Calculations with r2SCAN in the unnamed code provided the work function and density of states near the Fermi level of the 8 films that contain arsenic listed here. Before these calculations, all structures had been relaxed with PBE.

| crystal | crystal structure | film | work function (eV) | DOS within 0.2 eV of the Fermi level (states/eV per atom) |
|---|---|---|---|---|
| Ta2AsP(010) | Imm2 | 5.1 Å | 4.617 | 0.76 |
| Al2AsP(11-20) | R-3m | 9.1 Å | 4.801 | 0.28 |
| MnCuAs(010) | Pnma | 3.7 Å | 4.000 | 0.49 |
| WAs2(100) | C2/m | 12.0 Å | 4.753 | 0.54 |
| Mn2AlAs(100) | P2_1 | 4.7 Å | 4.222 | 0.57 |
| Mo5AsP4(10-10) | – | 14 Å, As at the surface | 4.694 | 0.46 |
| Sn4As3(10-11) | R-3m | 10.7 Å | 4.510 | 0.32 |
| Mg2Sn2As3(11-20) | R3m | 6.1 Å | 4.381 | 0.24 |

No clear link between the work function and the density of states near the Fermi level is apparent in these data. In this set, Mg2Sn2As3(11-20) has the lowest density of states near the Fermi level, 0.24 states/eV per atom, and Ta2AsP(010) the highest, 0.76 states/eV per atom.